Calculated mean nearest-neighbour distance, elastic constant C44, elastic constant C13 and elastic constant C12 for crystals of three elements

Values of mean nearest-neighbour distance, elastic constant C44, elastic constant C13 and elastic constant C12 for 13 crystals of three elements follow. They were calculated with PET-OMat-S in UPET 0.3.1.

```
crystal    structure  mean nearest-neighbour distance (Å)  C44 (GPa)  C13 (GPa)  C12 (GPa)
CaYMg4         P-6m2                               3.1919      17.04      21.37       25.7
In5Sb4As         R3m                               2.8125      14.74      21.90       29.4
Ga4B3Sb7         R3m                               2.4462      30.54      33.27       31.3
ZnPb3S4         R-3m                               2.8545      18.18      45.00       76.5
CoAgSn2        P-3m1                               2.6471      33.40      52.37       67.8
InBAs2         P-4m2                               2.2981      43.01      56.73       44.1
Mn2Co3Ni2       I4mm                               2.4680     138.67      58.18      -26.4
HfSi2C3         P3m1                               1.9446      30.31      72.33       92.3
CaCdO2         P-4m2                               2.2472      29.47      75.35       57.2
CoNi2Ge6      I4/mmm                               2.4561      27.72      92.99      107.3
MnNi2Pt         R-3m                               2.5219      60.28      96.23       91.3
NiPtSi         I-4m2                               2.3974      54.64     165.25      134.5
Ni2CN         P4/mmm                               2.0256      59.17     197.34      217.5
```

A higher elastic constant C13 tends to go with a higher elastic constant C12, with some exceptions. Compared with Ga4B3Sb7, Mn2Co3Ni2 has the higher elastic constant C13 (58.18 GPa against 33.27 GPa), yet its elastic constant C12 of -26.4 GPa is lower than the 31.3 GPa of Ga4B3Sb7. The elastic constant C12 is highest for Ni2CN (217.5 GPa) and lowest for Mn2Co3Ni2 (-26.4 GPa).